Volume per atom, density and formation energy in a set of crystals that contain arsenic

What follows is a table of 19 crystals that contain arsenic with their volume per atom, density and formation energy. None of the values is measured. All were calculated at the vdW-DF-cx level using SIESTA.

```
crystal              volume per atom (Å³)  density (g/cm³)  formation energy (eV/atom)
Cu3AsS3 (R3c)                        17.3            4.961                      -0.189
Na3AsS3 (R3c)                        22.2            2.565                      -0.984
BaCdAsF (P4/nmm)                     22.9            6.235                      -2.039
AsTe3H (R-3)                         23.9            6.375                       0.236
Ga4SbAs2P (R3m)                      24.4            4.953                      -0.249
Zn2Sn2As3P (C2)                      25.3            5.113                      -0.118
GaIn2Sb2As (C2)                      25.3            6.745                      -0.001
Ga2In2As3P (P3m1)                    25.6            5.064                      -0.237
Ga2SbAs (P-4m2)                      26.5            5.274                      -0.197
Ga2In2SbAs3 (P3m1)                   27.9            5.322                      -0.151
AgAsBr4 (C2/m)                       28.0            4.968                      -0.694
Ga2In2BiAs3 (P3m1)                   28.6            5.836                      -0.097
AlGa2InSb3As (Cm)                    29.5            5.082                      -0.146
In4SbAs2P (R3m)                      29.9            5.288                      -0.135
In4BSb4As (R3m)                      30.8            5.556                       0.153
In2SbAs (P-4m2)                      32.1            5.511                      -0.102
AlIn4Sb4As (R3m)                     33.1            5.263                      -0.094
GaIn4Sb4As (R3m)                     33.1            5.477                      -0.086
RbSr3AsSe2 (P4/mmm)                  35.9            3.841                      -1.441
```

- On the whole, crystals with a higher density also have a higher formation energy, though the pattern is not without exceptions.
- BaCdAsF does not fit this tendency: its density is higher than that of Zn2Sn2As3P (6.235 g/cm³ against 5.113 g/cm³), yet its formation energy is lower (-2.039 eV/atom against -0.118 eV/atom).
- No crystal in the table exceeds GaIn2Sb2As in density, which reaches 6.745 g/cm³ there, and none falls below Na3AsS3, at 2.565 g/cm³.

A calculation of this kind does not establish that each crystal can be made, and some of these are known only on paper.